### Computed mean nearest-neighbour distance, effective electron mass and band gap for a set of crystals that contain magnesium

For 6 crystals that contain magnesium, we report the mean nearest-neighbour distance, effective electron mass and band gap as obtained from calculations with LDA+U, run in Quantum ESPRESSO 7.5. Unlike the other columns, the mean atomic mass is not calculated in these runs. It is derived from the formula alone.

<table>
<tr><th>crystal</th><th>mean nearest-neighbour distance (Å)</th><th>electron mass (mₑ)</th><th>mean atomic mass (u)</th><th>band gap (eV)</th></tr>
<tr><td>Mg2SiO4 (spinel)</td><td>1.7675</td><td>0.407</td><td>20.1</td><td>5.3</td></tr>
<tr><td>MgZnAl4O8 (F-43m)</td><td>1.9067</td><td>0.380</td><td>23.3</td><td>4.8</td></tr>
<tr><td>MgZn3S4 (P3m1)</td><td>2.3114</td><td>0.184</td><td>43.6</td><td>2.3</td></tr>
<tr><td>MgZn3Se4 (P3m1)</td><td>2.4280</td><td>0.109</td><td>67.0</td><td>1.5</td></tr>
<tr><td>MgZnSe2 (P6_3mc)</td><td>2.4482</td><td>0.127</td><td>61.9</td><td>1.7</td></tr>
<tr><td>MgZnTe2 (P6_3mc)</td><td>2.6444</td><td>0.111</td><td>86.2</td><td>1.3</td></tr>
</table>

Of all entries, Mg2SiO4 has the largest effective electron mass, at 0.407 mₑ, while MgZn3Se4 has the smallest effective electron mass, at 0.109 mₑ. Looking at the effective electron mass and the band gap side by side, the two tend to increase together: a larger effective electron mass mostly comes with a larger band gap. One departure from this trend is MgZnTe2: its effective electron mass of 0.111 mₑ is larger than that of MgZn3Se4 (0.109 mₑ), yet its band gap, 1.3 eV, is smaller than the 1.5 eV of MgZn3Se4.